### A table of bulk modulus and basal-plane Drude plasma energy for crystals that contain niobium

The table below lists the bulk modulus and basal-plane Drude plasma energy of 10 crystals that contain niobium, all calculated with r2SCAN in the unnamed plane-wave code.

```
crystal	structure	bulk modulus (GPa)	basal-plane Drude plasma energy (eV)
TaNbC	P-3m1	253.0	3.411
NbVCS	R3m	168.4	4.525
Hf2NbCN2	P-3m1	281.1	6.926
TaNbSi	P3m1	165.0	4.985
TaNbN	P4/nmm	269.6	6.402
NbIrRu2	P4/mmm	305.5	7.284
Ti2NbCN2	I4/mmm	298.1	7.374
Nb2Mo3	R-3m	231.7	7.068
TaNb2Ru3	P4/mmm	248.2	5.549
Nb2CuRu	P4/mmm	205.3	5.375
```

No crystal here has a bulk modulus above that of NbIrRu2, 305.5 GPa, and none falls below that of TaNbSi, 165.0 GPa. Crystals with a higher bulk modulus mostly have a higher basal-plane Drude plasma energy as well. Compare TaNbC with Nb2CuRu. The bulk modulus is higher for TaNbC, 253.0 GPa against 205.3 GPa, and still the basal-plane Drude plasma energy of TaNbC is lower: 3.411 eV against 5.375 eV. TaNbC and TaNb2Ru3 have nearly the same bulk modulus, 253.0 GPa and 248.2 GPa, but clearly different basal-plane Drude plasma energies, 3.411 eV and 5.549 eV.